**Ionisation energy, band gap and electron affinity for films with (110) faces that contain sulfur**

We calculated ionisation energy, band gap and electron affinity for 9 films with (110) faces that contain sulfur. The method was LDA. The program was GPAW 26.7.0. The results are listed below. Geometries were taken from an r2SCAN relaxation done beforehand.

| crystal | crystal structure | film | ionisation energy (eV) | band gap (eV) | electron affinity (eV) |
|---|---|---|---|---|---|
| PbS(110) | rock salt | 8.3 Å | 4.842 | 1.222 | 3.619 |
| CuInS2(110) | I-42d | 7.8 Å | 5.376 | 0.682 | 4.694 |
| NaHS(110) | P2_1/m | 8.7 Å | 5.213 | 2.966 | 2.247 |
| Pb2SeS(110) | P4/mmm | 12.0 Å | 4.737 | 1.064 | 3.673 |
| ZnS(110) | zinc blende | 11.4 Å | 6.249 | 2.197 | 4.052 |
| AgGaS2(110) | I-42d | 6.1 Å | 6.178 | 1.866 | 4.312 |
| HfSnS4(110) | Imma | 5.1 Å | 6.191 | 1.091 | 5.100 |
| ZrSnS4(110) | Imma | 5.1 Å | 6.197 | 1.133 | 5.064 |
| SnSeS(110) | Imma | 10.6 Å | 5.806 | 0.465 | 5.341 |

Where the band gap is larger, the electron affinity is usually smaller. Compare ZnS(110) with PbS(110). The band gap of ZnS(110), 2.197 eV, is larger than the 1.222 eV of PbS(110). The electron affinity of ZnS(110), 4.052 eV, is larger than the 3.619 eV of PbS(110). This goes against the tendency. The band gap ranges from 0.465 eV for SnSeS(110) to 2.966 eV for NaHS(110).